### Crystals that contain lead, calculated density and volume per atom

For 10 crystals that contain lead, density and volume per atom were calculated with PBE using VASP. The results are tabulated below. The mean atomic mass is derived from the formula rather than computed. The densities here are probably slightly too low, as PBE usually gives slightly larger volumes than measured.

\begin{tabular}{lrrrr}
\hline
crystal & structure & density (g/cm³) & volume per atom (Å³) & mean atomic mass (u) \\
\hline
ZnPb6F & Fm-3m & 7.16 & 38.5 & 165.95 \\
Pb2Se & P4\_2/nmc & 8.14 & 33.5 & 164.46 \\
Pb4TeSe3 & P4/mmm & 7.86 & 31.5 & 149.16 \\
LiRuPb & P-6m2 & 10.37 & 16.8 & 105.07 \\
SnPb2O3 & Pm & 7.43 & 21.6 & 96.85 \\
Zr2Pb2O3 & P-3m1 & 8.40 & 18.2 & 92.12 \\
HgPbH3 & P4/mmm & 8.51 & 16.0 & 82.16 \\
Sn2PbO3 & P1 & 6.92 & 19.7 & 82.10 \\
PbTeS4 & Cmmm & 4.75 & 26.9 & 77.17 \\
CaPb2F6 & Immm & 6.31 & 16.6 & 63.16 \\
\hline
\end{tabular}

Where the volume per atom is larger, the mean atomic mass is mostly higher as well. Against this tendency, PbTeS4 has a larger volume per atom than LiRuPb (26.9 Å³ against 16.8 Å³) and still a lower mean atomic mass (77.17 u against 105.07 u).

The volume per atom ranges from 16.0 Å³ for HgPbH3 to 38.5 Å³ for ZnPb6F. For LiRuPb and CaPb2F6, the volume per atom is nearly equal (16.8 Å³, 16.6 Å³), whereas the mean atomic mass is clearly not (105.07 u, 63.16 u).